This table shows the mean nearest-neighbour distance and formation energy of 10 crystals that contain germanium. None of the values is measured: all were calculated in VASP with optB86b-vdW.

<table>
<tr><th>crystal</th><th>mean nearest-neighbour distance (Å)</th><th>formation energy (eV/atom)</th></tr>
<tr><td>Ge2SnPb2C (P3m1)</td><td>2.55</td><td>0.705</td></tr>
<tr><td>Si5Ge2SnC4 (P3m1)</td><td>2.04</td><td>0.365</td></tr>
<tr><td>Cr6GeSn (P-6m2)</td><td>2.46</td><td>0.186</td></tr>
<tr><td>TaGe (rock salt)</td><td>2.62</td><td>0.115</td></tr>
<tr><td>MnFeNi2Ge2 (P-3m1)</td><td>2.42</td><td>-0.200</td></tr>
<tr><td>Si2GeSnN4 (I-4)</td><td>1.94</td><td>-0.383</td></tr>
<tr><td>TiGe2 (Fddd)</td><td>2.62</td><td>-0.464</td></tr>
<tr><td>Pd2SiGe (P2_1/m)</td><td>2.47</td><td>-0.494</td></tr>
<tr><td>Pt4SiGe (C2/m)</td><td>2.47</td><td>-0.513</td></tr>
<tr><td>SiGeN2O (Cc)</td><td>1.71</td><td>-1.170</td></tr>
</table>

Among the crystals in the table, Ge2SnPb2C has the highest formation energy (0.705 eV/atom), and SiGeN2O has the lowest formation energy (-1.170 eV/atom). The mean nearest-neighbour distance and the formation energy seem to vary independently of each other in this table. If we take the 4 crystals that contain tin, their mean formation energy is 0.218 eV/atom. For the remaining crystals it is -0.454 eV/atom.